## On the Debye temperature and elastic constant C12 of crystals of space group P-3m1

For 17 crystals of space group P-3m1, the Debye temperature and elastic constant C12 were calculated with PET-OMAD-S using UPET, and the results are given in the following table.

| crystal | elastic Debye temperature (K) | C12 (GPa) |
|---|---|---|
| HfMoN2 | 543.7 | 147.2 |
| BaCd2Sb2 | 150.9 | 26.3 |
| VMoC2 | 839.8 | 147.4 |
| Pd3Si2 | 240.1 | 135.0 |
| CuAuSb2 | 188.3 | 77.1 |
| CaAl2Si2 | 460.4 | 42.7 |
| Lu2MgC2 | 257.8 | 99.2 |
| Ta2Nb4C3 | 380.7 | 107.4 |
| AlAg | 223.4 | 79.8 |
| Pb3TeSe2 | 181.2 | 23.7 |
| V2C | 580.8 | 115.0 |
| Zr2RuN3 | 638.9 | 140.3 |
| HfMoCN | 548.8 | 127.1 |
| Hf4Ta2CN5 | 473.5 | 161.0 |
| Hf2TiC2N | 592.1 | 123.4 |
| Al3Cu | 360.5 | 65.8 |
| TiTa5C6 | 522.5 | 167.5 |

The elastic constant C12 ranged from 23.7 GPa for Pb3TeSe2 to 167.5 GPa for TiTa5C6. The table showed a tendency for the Debye temperature to be higher in crystals where the elastic constant C12 was higher. One exception was Hf4Ta2CN5, whose elastic constant C12 of 161.0 GPa was higher than the 123.4 GPa of Hf2TiC2N, while its Debye temperature, 473.5 K, was lower than that of Hf2TiC2N, 592.1 K.